Crystals that contain tin, calculated mean nearest-neighbour distance and density

Below are the calculated mean nearest-neighbour distance and density of 14 crystals that contain tin. All values were obtained with SevenNet-0+D3(BJ) in SevenNet.

```
crystal              mean nearest-neighbour distance (Å)  density (g/cm³)
HfSn3Se5S3 (Pm)                                     2.63              5.9
Sn3Se2S4 (C2/m)                                     2.61              5.0
SnS2 (R-3m)                                         2.58              4.5
PtSn2SeS5 (Cm)                                      2.47              6.0
Ba3HfSn2O9 (P4/mmm)                                 2.25              7.4
SnO (Pmn2_1)                                        2.15              6.4
HfSn3O8 (C222)                                      2.06              6.5
MgSnO2 (Imma)                                       2.06              4.4
ZnSnF6 (Pm)                                         1.96              4.7
SnO2 (P6_222)                                       1.94              3.6
SnSiO4 (Pmmm)                                       1.88              5.7
Si3SnO8 (C2/m)                                      1.81              5.1
Si3SnO8 (P2)                                        1.79              5.2
Sn3CO8 (C2)                                         1.78              5.4
```

Within this set, the mean nearest-neighbour distance does not follow the density in any clear way. HfSn3Se5S3 shows the largest mean nearest-neighbour distance, 2.63 Å, while Sn3CO8 shows the smallest mean nearest-neighbour distance, 1.78 Å. Sn3Se2S4 and Si3SnO8 (C2/m) have nearly the same density (5.0 g/cm³ and 5.1 g/cm³), but their mean nearest-neighbour distance differs clearly: 2.61 Å against 1.81 Å.